Computed elastic constant C13 and bulk modulus for crystals of four elements

Calculations with MACE-MPA-0 in MACE provided the elastic constant C13 and bulk modulus of the 17 crystals of four elements listed here.

| crystal | C13 (GPa) | bulk modulus (GPa) |
|---|---|---|
| MgHgSi2S6 (R3) | 27 | 67.02 |
| Sr4Au3PtAs4 (P6_3/mmc) | 29 | 59.83 |
| Ga5As2P2N (R3m) | 45 | 75.07 |
| Ga3CuAs2Se2 (P-4m2) | 48 | 59.87 |
| AlGaBP3 (P3m1) | 56 | 91.54 |
| Li2TaAsO6 (P4/m) | 59 | 152.43 |
| CeTiSO2 (P4/mmm) | 78 | 155.03 |
| Li2TaOsO6 (R3) | 90 | 122.05 |
| Sr2ZrRuO6 (P4/mmm) | 91 | 156.10 |
| Sr2FeNiO6 (P4/mmm) | 91 | 128.64 |
| YSc2GaN4 (P4/mmm) | 117 | 178.64 |
| ZrCrSiN3 (P3m1) | 120 | 191.40 |
| BaNb2SnO6 (P4/mmm) | 120 | 175.01 |
| TiAl2Mo3C2 (P3m1) | 126 | 190.33 |
| Al3NiRhIr (P3m1) | 126 | 200.50 |
| ScHfTaO6 (P4_2nm) | 135 | 201.21 |
| ZrHf2CN2 (I4/mmm) | 154 | 275.05 |

Among these crystals, the elastic constant C13 is highest for ZrHf2CN2, at 154 GPa, and lowest for MgHgSi2S6, at 27 GPa. The elastic constant C13 and the bulk modulus tend to rise together: a higher elastic constant C13 usually comes with a higher bulk modulus. The tendency fails for Li2TaOsO6 and Li2TaAsO6. Although Li2TaOsO6 has the higher elastic constant C13, 90 GPa against 59 GPa, its bulk modulus of 122.05 GPa is lower than the 152.43 GPa of Li2TaAsO6. The 4 crystals that contain arsenic have a mean elastic constant C13 of 45 GPa. For the others, the mean is 102 GPa.